For 12 films with (010) faces, the electron affinity and surface energy were computed at the PBEsol level with VASP 6.6.1. The table gives the results.

| crystal | crystal structure | film | electron affinity (eV) | surface energy (J/m²) |
|---|---|---|---|---|
| Zn3Hg2SeS4(010) | Imm2 | 7.9 Å | 4.377 | 0.3 |
| BiSbTe2S(010) | Cm | 8.4 Å | 4.164 | 0.4 |
| Ag2O3(010) | Fdd2 | 6.4 Å | 6.529 | 1.1 |
| YScN2(010) | C2/m | 9.9 Å | 2.587 | 2.3 |
| GaIn2As2P(010) | Imm2 | 4.2 Å | 4.011 | 0.5 |
| Al5As3P2(010) | Cm | 5.9 Å | 5.189 | 0.9 |
| PbCO3(010) | Pnma | 7.7 Å | 3.280 | 0.4 |
| GaIn3N4(010) | Cm | 5.2 Å | 4.819 | 1.5 |
| GaIn2BiSb2(010) | Imm2 | 4.6 Å | 3.980 | 0.4 |
| Al6As5P(010) | Cm | 18.0 Å | 4.532 | 0.8 |
| Pb5Te3Se2(010) | C2/m | 9.5 Å | 3.790 | 0.3 |
| LaLuY2O6(010) | Cm | 3.6 Å | 1.880 | 1.1 |

The electron affinity spans from 1.880 eV for LaLuY2O6(010) to 6.529 eV for Ag2O3(010). In these data, the surface energy does not follow the electron affinity in any clear way.